# Table of minimum direct gaps for crystals of three elements

Calculated minimum direct gaps are given for 10 crystals of three elements. The calculations used B3LYP and were run in VASP. The crystal structures had been relaxed with PBEsol before these calculations. Unlike the other columns, the mean atomic mass is obtained from the formula and not computed.

```
crystal    structure  mean atomic mass (u)  minimum direct gap (eV)
Cd2TeS          P3m1                 96.12                     1.27
Si3Ge5Sn2      I-4m2                 68.48                     1.13
Al2InAs3       I-4m2                 65.59                     2.24
Zn5Se2S3          Cm                 58.10                     3.03
Ca3TeC         Pm-3m                 51.97                     0.46
LiCu7O4         P2/m                 42.98                     2.74
V2CdO6          C2/m                 34.48                     3.85
ZrSiO4         F-43m                 30.55                     6.67
ZrSi3O8         Cmmm                 25.29                     5.12
Si2GeO6         C222                 24.98                     6.59
```

The largest minimum direct gap in the table belongs to ZrSiO4 (6.67 eV), the smallest to Ca3TeC (0.46 eV). In general, the minimum direct gap is smaller where the mean atomic mass is higher. The relation is a tendency, not a rule. The tendency does not hold for Cd2TeS compared with Ca3TeC. With a higher mean atomic mass (96.12 u, against 51.97 u for Ca3TeC), Cd2TeS has a larger minimum direct gap, 1.27 eV against 0.46 eV. A mean minimum direct gap of 4.99 eV is found for the 5 crystals that contain oxygen, and one of 1.63 eV for the rest.